Crystals of three elements: densities of states near the Fermi level

What follows is a table of 9 crystals of three elements. The densities of states near the Fermi level in it were calculated at the vdW-DF-cx level with Quantum ESPRESSO 7.5. Before these calculations, the structures had been relaxed with a different method, r2SCAN. Unlike the other columns, the mean atomic mass is simply worked out from the formula.

```
crystal    structure  DOS within 0.2 eV of the Fermi level (states/eV per atom)  mean atomic mass (u)
Nb4AsP3           C2                                                      0.130                  67.4
LaYSb2        P4/mmm                                                      0.124                 117.8
SiGe2Sn3          Cm                                                      0.072                  88.2
VWN2            Pmm2                                                      0.484                  65.7
NbVN2           Pmm2                                                      0.132                  43.0
Al3Cu4Ru3         Pm                                                      0.534                  63.8
LaYP2         P4/mmm                                                      0.091                  72.4
NbMoN2         P-3m1                                                      0.401                  54.2
VMoN2          P-3m1                                                      0.485                  43.7
```

The density of states near the Fermi level ranges from 0.072 states/eV per atom for SiGe2Sn3 up to 0.534 states/eV per atom for Al3Cu4Ru3. Looking down the columns, crystals with a higher mean atomic mass usually show a lower density of states near the Fermi level. For Al3Cu4Ru3 and NbVN2, the mean atomic mass is 63.8 u and 43.0 u, and the density of states near the Fermi level is 0.534 states/eV per atom and 0.132 states/eV per atom. Here the crystal with the higher mean atomic mass has the higher density of states near the Fermi level, against the tendency. Compare NbVN2 and VMoN2. Their mean atomic mass is almost equal, 43.0 u and 43.7 u, while the density of states near the Fermi level is 0.132 states/eV per atom for NbVN2 and 0.485 states/eV per atom for VMoN2.